## Density of states near the Fermi level and mean nearest-neighbour distance of sheets that contain tellurium

This table holds density of states near the Fermi level and mean nearest-neighbour distance for 18 sheets that contain tellurium, all calculated in VASP at the PBEsol level.

```
crystal      DOS within 0.2 eV of the Fermi level (states/eV per atom)  mean nearest-neighbour distance (Å)
LaYTe6                                                            0.24                                 3.12
ZrSnTe4                                                           0.32                                 2.89
SiSnTe                                                            0.42                                 2.88
Ga2SnTe4                                                          0.30                                 2.84
Cd2TeSe                                                           0.24                                 2.80
GeSn2Te4Se2                                                       0.39                                 2.75
Nb2PdTe6                                                          0.31                                 2.70
TiSnTe2Se2                                                        0.42                                 2.64
TiSnTeSe3                                                         0.29                                 2.61
MoSnTeSe3                                                         0.40                                 2.59
TiMoTe2Se2                                                        0.56                                 2.58
NiTe2                                                             0.54                                 2.54
MoSnTe2S2                                                         0.43                                 2.54
PtWTe2Se2                                                         0.45                                 2.53
NiTe                                                              1.01                                 2.51
ZrTiTe2N                                                          0.37                                 2.47
WTeSe6                                                            0.56                                 2.47
WTeO6                                                             0.61                                 1.85
```

A higher density of states near the Fermi level generally goes with a smaller mean nearest-neighbour distance, though not in every case. The tendency does not hold for SiSnTe and TiSnTeSe3. Despite a higher density of states near the Fermi level (0.42 states/eV per atom against 0.29 states/eV per atom), SiSnTe has a larger mean nearest-neighbour distance, 2.88 Å against 2.61 Å. The same break in the trend shows for TiMoTe2Se2 and ZrTiTe2N. The density of states near the Fermi level of TiMoTe2Se2 is higher, 0.56 states/eV per atom against 0.37 states/eV per atom, while its mean nearest-neighbour distance (2.58 Å) is larger than that of ZrTiTe2N (2.47 Å).